# Distance to the site's neighbours and change in volume per atom for point defects in crystals that contain molybdenum

For 18 point defects in crystals that contain molybdenum, the distance to the site's neighbours and change in volume per atom were calculated in MACE 0.3.16 at the MACE-MPA-0+D3(BJ) level and are listed in the table.

```
crystal      crystal structure                                             defect  mean distance to neighbours (Å)  change in volume (%)
Mo4Se7S                    R3m                          N-doped, cell of 24 atoms                             2.01                 −1.68
WMoS4                    P-6m2                                            6.25% P                             2.41                 −0.80
W2Mo2SeS7                 P3m1                          P-doped, cell of 48 atoms                             2.41                 −0.26
W2MoS6                      Cm                         Ta-doped, cell of 36 atoms                             2.44                 −0.02
MoTeS                   P6_3mc                          W-doped, cell of 24 atoms                             2.57                  0.32
W2Mo2Te3Se5               P3m1                         Nb-doped, cell of 36 atoms                             2.67                  0.32
MoN2                  P6_3/mmc                         Ta-doped, cell of 24 atoms                             2.18                  0.33
W3MoTe2Se6                P3m1                         Cl-doped, cell of 48 atoms                             2.49                  0.35
Mo4Se5S3                    Cm                          W-doped, cell of 24 atoms                             2.51                  0.48
W3MoS8                   P-6m2                         Cl-doped, cell of 36 atoms                             2.51                  0.51
Mo2Se3S                   P3m1  25% In, −0.75% biaxial strain in the (0001) plane                             2.82                  0.72
Mo2TeSe3                  P3m1                         Bi-doped, cell of 24 atoms                             2.83                  1.30
Mo2TeSeS2                 P3m1                         Bi-doped, cell of 24 atoms                             2.85                  1.58
WMo3Se3S5                   Pm                         Cl-doped, cell of 24 atoms                             2.52                  1.62
WMo3Se2S6                 P3m1                         Bi-doped, cell of 36 atoms                             2.83                  1.77
W2Mo2TeSe7                P3m1                         Bi-doped, cell of 36 atoms                             2.81                  2.01
WMoSe3S                   P3m1                                             25% Bi                             2.82                  3.00
WMoSeS3                     Cm                                           16.7% Sb                             2.78                  4.27
```

Across the table the change in volume per atom ranges from −1.68 % for N-doped Mo4Se7S to 4.27 % for WMoSeS3 with 16.7% Sb. The change in volume per atom mostly follows the distance to the site's neighbours. A crystal whose distance to the site's neighbours is larger usually also has a larger change in volume per atom. Bi-doped Mo2TeSeS2 and WMoSeS3 with 16.7% Sb break the pattern. Bi-doped Mo2TeSeS2 has the larger distance to the site's neighbours, 2.85 Å to 2.78 Å, but its change in volume per atom is smaller, 1.58 % to 4.27 %. The same happens for Nb-doped W2Mo2Te3Se5 compared with W-doped Mo4Se5S3. With 2.67 Å against 2.51 Å, Nb-doped W2Mo2Te3Se5 has the larger distance to the site's neighbours of the two, while its change in volume per atom (0.32 %) is smaller than that of W-doped Mo4Se5S3 (0.48 %).